The table below lists the work function and density of states near the Fermi level of 6 films with (101) faces. All values were calculated with LDA in GPAW 26.7.0. Lattice and atomic positions were taken from an earlier relaxation carried out with PBE.

| crystal | crystal structure | film | work function (eV) | DOS within 0.2 eV of the Fermi level (states/eV per atom) |
|---|---|---|---|---|
| LaMn2Ge2(101) | I4/mmm | 11.4 Å | 4.7 | 0.8 |
| TiH2(101) | – | 8 Å, H at the surface | 4.4 | 0.6 |
| Ti3H4F2(101) | – | 8 Å, F at the surface | 4.4 | 0.6 |
| ZnIn2(101) | I4/mcm | 6.5 Å | 4.3 | 0.5 |
| Al2Cu(101) | I4/mcm | 3.8 Å | 4.6 | 0.5 |
| Ti3H4Cl2(101) | – | 8 Å, Cl at the surface | 4.1 | 0.4 |

Of all crystals in the table, LaMn2Ge2(101) has the highest density of states near the Fermi level, at 0.8 states/eV per atom, and Ti3H4Cl2(101) the lowest, at 0.4 states/eV per atom. Crystals with a larger work function tend to have a higher density of states near the Fermi level as well. The tendency does not hold for Al2Cu(101) compared with TiH2(101). With 4.6 eV its work function is larger than the 4.4 eV of TiH2(101), while its density of states near the Fermi level of 0.5 states/eV per atom is lower than 0.6 states/eV per atom.